We calculated the minimum optical phonon frequency and electronic permittivity of 13 crystals that contain thallium with PBE in Quantum ESPRESSO. The table reports the results.

```
crystal,min. optical phonon at Γ (cm⁻¹),electronic relative permittivity
RbTlF4 (P4/mbm),-87.10,2.447
CsTlIBr (P4/mmm),-42.89,3.525
Tl3BrF2 (P-6m2),-30.15,4.661
TaTl3Se4 (I-43m),13.99,7.325
CsTlBr2 (P-3m1),14.33,3.277
TlCl (Cmcm),20.85,4.316
Tl3BrCl2 (P-6m2),22.40,4.270
CsTlI2 (P-3m1),24.46,3.674
NbTl3Se4 (I-43m),26.88,7.726
ScTlS2 (P6_3/mmc),31.80,8.576
KTlBr2 (P-3m1),32.39,3.355
NaTiTlF6 (F-43m),58.94,2.433
MgTlH3 (cubic perovskite),83.87,7.005
```

The minimum optical phonon frequency does not follow the electronic permittivity in any evident way. RbTlF4 and NaTiTlF6 match closely in electronic permittivity, at 2.447 and 2.433 respectively. Their minimum optical phonon frequencies, -87.10 cm⁻¹ and 58.94 cm⁻¹, do not. A negative frequency in this table stands for an imaginary mode. The presence of an imaginary mode means that this form of the structure is not stable.